Listed here are 6 films with (110) faces together with their density of states near the Fermi level, surface energy and work function, each obtained from an LDA calculation in the unnamed plane-wave code.

```
crystal,crystal structure,film,DOS within 0.2 eV of the Fermi level (states/eV per atom),surface energy (J/m²),work function (eV)
MnZnS2(110),P4/mmm,7.3 Å,0.40,0.6,4.48
NiSiAs(110),half-Heusler,9.9 Å,0.45,0.9,4.96
Au(110),fcc,17.2 Å,0.30,1.4,5.45
Ti2InAg(110),P4mm,9.3 Å,1.22,1.5,4.36
TiAg(110),P4/nmm,8.0 Å,1.14,2.0,4.28
Ti2Ag(110),I4/mmm,4.0 Å,1.48,2.0,4.12
```

Taken as a whole, the table shows a tendency for the density of states near the Fermi level to be lower in crystals whose work function is larger. For NiSiAs(110) (work function 4.96 eV, density of states near the Fermi level 0.45 states/eV per atom) and MnZnS2(110) (work function 4.48 eV, density of states near the Fermi level 0.40 states/eV per atom), the tendency fails: the larger work function belongs to NiSiAs(110), yet its density of states near the Fermi level is higher. Averaged over the 3 crystals that contain titanium, the work function is 4.25 eV, compared with 4.96 eV for the rest.